Electron affinity and band gap of films that contain tin

The following table contains calculated electron affinity and band gap for 10 films that contain tin. All calculations used WC and were run in SIESTA.

| crystal | crystal structure | film | electron affinity (eV) | band gap (eV) |
|---|---|---|---|---|
| GeSnO4(100) | Cmmm | 12.9 Å | 7.4 | 0.453 |
| SnSiO4(010) | – | 10 Å, O at the surface | 6.1 | 1.027 |
| ZnSnTeC(11-20) | R3m | 7.6 Å | 4.3 | 0.553 |
| SnPbTeS(11-20) | R3m | 6.5 Å | 4.1 | 0.364 |
| Sn2Sb2Se5(010) | Cm | 11.8 Å | 4.0 | 0.665 |
| GeSnTe2(110) | P4/mmm | 12.2 Å | 3.9 | 0.399 |
| Si3Sn(100) | Pmn2_1 | 10.1 Å, H-capped | 3.6 | 0.942 |
| SiGe2Sn(11-20) | R3m | 6.2 Å, H-capped | 3.4 | 1.315 |
| Sr2SnO4(110) | Cmce | 7.8 Å | 2.5 | 2.362 |
| Ba2SnO4(001) | I4/mmm | 20.2 Å | 1.0 | 2.405 |

As a rule, though not in every case, the band gap is smaller for crystals whose electron affinity is larger. The trend does not hold for SnSiO4(010) and GeSnTe2(110). The electron affinity is larger for SnSiO4(010) (6.1 eV) than for GeSnTe2(110) (3.9 eV), but the band gap of SnSiO4(010), 1.027 eV, is larger than the 0.399 eV of GeSnTe2(110). Of the crystals listed, 3 contain tellurium. Their band gap averages 0.439 eV, whereas the remaining crystals average 1.310 eV. The values of band gap span the interval between 0.364 eV, for SnPbTeS(11-20), and 2.405 eV, for Ba2SnO4(001).